### Calculated gap between filled and empty levels, change in volume per atom and distance to the site's neighbours of nitrogen-doped crystals that contain oxygen

We calculate the gap between filled and empty levels, change in volume per atom and distance to the site's neighbours of 13 nitrogen-doped crystals that contain oxygen with r2SCAN in VASP 6.6.1, and the following table reports the results.

| crystal | crystal structure | defect | gap between filled and empty levels (eV) | change in volume (%) | mean distance to neighbours (Å) |
|---|---|---|---|---|---|
| LiBO2 | P2_1/c | N-doped, cell of 32 atoms | 2.3 | 1.8 | 1.39 |
| HfTiO4 | P-42_1m | N-doped, cell of 24 atoms | 1.2 | 1.1 | 2.09 |
| Ge3SnO8 | Cmmm | N-doped, cell of 24 atoms | 1.6 | 1.0 | 1.97 |
| Rb2MoO4 | C2/m | N-doped, cell of 28 atoms | 1.2 | 0.9 | 1.85 |
| ZrO2 | P4_2/nmc | N-doped, cell of 24 atoms | 0.9 | 0.8 | 2.10 |
| BaWO4 | I4_1/a | N-doped, cell of 24 atoms | 1.1 | 0.7 | 1.86 |
| ScBiSO2 | P-6m2 | N-doped, cell of 30 atoms | 1.1 | 0.7 | 2.82 |
| Ba3Ti2O7 | Fmm2 | N-doped, cell of 24 atoms | 0.0 | 0.6 | 2.08 |
| WO3 | ReO3 type | N-doped, cell of 32 atoms | 0.0 | 0.6 | 1.93 |
| Na2Zn2O3 | P4_32_12 | N-doped, cell of 28 atoms | 1.2 | 0.6 | 1.91 |
| ZnIn4CdO8 | F-43m | N-doped, cell of 28 atoms | 0.6 | 0.5 | 2.21 |
| Zn2Ni3O8 | P6_3mc | N-doped, cell of 26 atoms | 0.0 | 0.2 | 1.83 |
| LiCrO2 | R-3m | N-doped, cell of 28 atoms | 0.8 | 0.0 | 2.09 |

On the whole, the change in volume per atom grows with the gap between filled and empty levels, although the trend admits exceptions. N-doped Na2Zn2O3 and N-doped ZrO2 depart from the trend. With a gap between filled and empty levels of 1.2 eV, N-doped Na2Zn2O3 exceeds N-doped ZrO2 (0.9 eV), yet the change in volume per atom of N-doped Na2Zn2O3, 0.6 %, is smaller than that of N-doped ZrO2, 0.8 %. Likewise, N-doped LiCrO2 reaches a larger gap between filled and empty levels than N-doped Ba3Ti2O7 (0.8 eV versus 0.0 eV) and still has a smaller change in volume per atom, with 0.0 % against 0.6 %.